**Computed gap between filled and empty levels and change in volume per atom of point defects in crystals that contain titanium**

Below are calculated gap between filled and empty levels and change in volume per atom for 6 point defects in crystals that contain titanium. The calculations used HISS and ran in the unnamed plane-wave code.

| crystal | crystal structure | defect | gap between filled and empty levels (eV) | change in volume (%) |
|---|---|---|---|---|
| TiZnO3 | R-3 | Cd-doped, cell of 40 atoms | 5.6 | 1.8 |
| TiO2 | I4_1/amd | 5.56% Pd | 4.2 | 0.1 |
| Sr2TiO4 | I4/mmm | 5% Se | 3.5 | 4.4 |
| CaTiGeO5 | C2/c | P-doped, cell of 32 atoms | 2.5 | 4.4 |
| TiFe4Si3 | P4/mmm | Sn-doped, cell of 32 atoms | 1.6 | 2.8 |
| SrTiO3 | I4/mcm | Y-doped, cell of 40 atoms | 0.0 | -0.7 |

There is no obvious pattern between the gap between filled and empty levels and the change in volume per atom in these data. The gap between filled and empty levels ranges from 0.0 eV for Y-doped SrTiO3 up to 5.6 eV for Cd-doped TiZnO3.